Crystals of space group Pm that contain phosphorus: band gap and volume per atom

Calculations with PBE, run in VASP 6.6.1, provide the band gap and volume per atom of the 14 crystals of space group Pm that contain phosphorus listed below. Unlike the other columns, the mean atomic mass is determined by the formula alone and was not calculated.

\begin{tabular}{lrrr}
\hline
crystal & band gap (eV) & mean atomic mass (u) & volume per atom (Å³) \\
\hline
TaWMo2As2P2 & 0.000 & 96 & 15.77 \\
GaIn5As4P2 & 0.000 & 84 & 27.55 \\
Ga4In2SbAs4P & 0.000 & 80 & 26.15 \\
AlGa5Sb3As2P & 0.000 & 77 & 26.25 \\
Ga3In3SbAsP4 & 0.000 & 73 & 25.53 \\
Ag5PS4ICl & 1.200 & 72 & 23.48 \\
Ga2In4AsP5 & 0.324 & 69 & 24.95 \\
AlSb5P6 & 0.000 & 68 & 23.45 \\
Al6Sb3As2P & 0.664 & 59 & 26.19 \\
Al2SbP & 0.694 & 52 & 25.09 \\
Al3InAs2P2 & 1.087 & 51 & 23.47 \\
Al5GaAs2P4 & 1.491 & 40 & 21.72 \\
Al10SbAsP8 & 0.425 & 36 & 21.94 \\
Al4AsP3 & 0.476 & 34 & 22.17 \\
\hline
\end{tabular}

A larger band gap is usually accompanied by a lower mean atomic mass in this table. An exception is Ag5PS4ICl compared with Al10SbAsP8. Its band gap is larger: 1.200 eV versus 0.425 eV. Its mean atomic mass is higher: 72 u versus 36 u. Whether each of these crystals can actually be made is not settled by such calculations, and some are known only on paper.